**Exercise: volume per atom and density for crystals that contain aluminium**

The table holds calculated volume per atom and density for 9 crystals that contain aluminium. The method was PBE, and the program was SIESTA 5.4.2. Note the mean atomic mass column. It is taken from the formula, not from the calculations.

| crystal | structure | mean atomic mass (u) | volume per atom (Å³) | density (g/cm³) |
|---|---|---|---|---|
| AlIn3Sb4 | P3m1 | 107.31 | 35.09 | 5.1 |
| AlGaIn2Sb4 | P3m1 | 101.67 | 33.65 | 5.0 |
| AlTl3 | P-6m2 | 160.03 | 28.79 | 9.2 |
| Al3CoCu2 | Fmm2 | 44.50 | 13.78 | 5.4 |
| Al3PN2 | I-4m2 | 23.32 | 13.56 | 2.9 |
| Al8Ni5Cu2Ir | Cmmm | 51.79 | 12.60 | 6.8 |
| TiAlBi2O6 | P4/mmm | 58.88 | 11.82 | 8.3 |
| GaAlN2 | Pmn2_1 | 31.18 | 11.27 | 4.6 |
| Al2GaInO6 | Cm | 33.45 | 11.12 | 5.0 |

The mean atomic mass and the volume per atom mostly rise together. A crystal with a higher mean atomic mass usually has a larger volume per atom. Not every pair follows the trend. Take TiAlBi2O6 and Al3CoCu2, with a mean atomic mass of 58.88 u and 44.50 u. The volume per atom values are 11.82 Å³ and 13.78 Å³. So the volume per atom of TiAlBi2O6 is smaller, against the trend.

The volumes here come from PBE. They are usually slightly larger than measured, so the densities are slightly low.